# A worked example: mean nearest-neighbour distance, density and density of states near the Fermi level in crystals of space group P3m1 that contain nitrogen

Here we look at 17 crystals of space group P3m1 that contain nitrogen. For each one, the mean nearest-neighbour distance, density and density of states near the Fermi level were computed with PBE, using VASP, and the results are collected in the table.

```
crystal    mean nearest-neighbour distance (Å)  density (g/cm³)  DOS within 0.2 eV of the Fermi level (states/eV per atom)
Ga2PN                                    2.090             4.74                                                       0.08
Ti3WCN3                                  2.136             7.76                                                       0.65
TiCrN2                                   1.949             4.62                                                       0.67
Ti2NbCN2                                 2.144             6.21                                                       0.40
Al3GaPN3                                 1.978             3.62                                                       0.06
HfMoN2                                   2.210            11.39                                                       0.49
HfWCN                                    2.222            14.26                                                       0.38
HfV2CN2                                  2.121             8.93                                                       0.63
GaInAs2N4                                2.018             5.67                                                       0.13
Ta2W2CN3                                 2.182            15.36                                                       0.25
Ta2Mo2CN3                                2.202            11.81                                                       0.31
ZrTiVN3                                  2.144             6.32                                                       0.52
AlGa3PN3                                 1.995             4.70                                                       0.06
ZrHfTiN3                                 2.212             8.91                                                       0.35
ZrHfTaN3                                 2.239            11.84                                                       0.37
HfTi2MoN4                                2.150             8.63                                                       0.59
In3AsN2                                  2.264             6.21                                                       0.17
```

Scanning the mean nearest-neighbour distance column, you will find the largest value for In3AsN2, at 2.264 Å, and the smallest for TiCrN2, at 1.949 Å. Sort the rows by density and the mean nearest-neighbour distance mostly climbs along with it, so a higher density usually means a larger mean nearest-neighbour distance. The trend breaks for Ta2W2CN3 and In3AsN2: Ta2W2CN3 has a higher density (15.36 g/cm³, against 6.21 g/cm³ for In3AsN2), but the mean nearest-neighbour distance of Ta2W2CN3 is smaller, at 2.182 Å against 2.264 Å.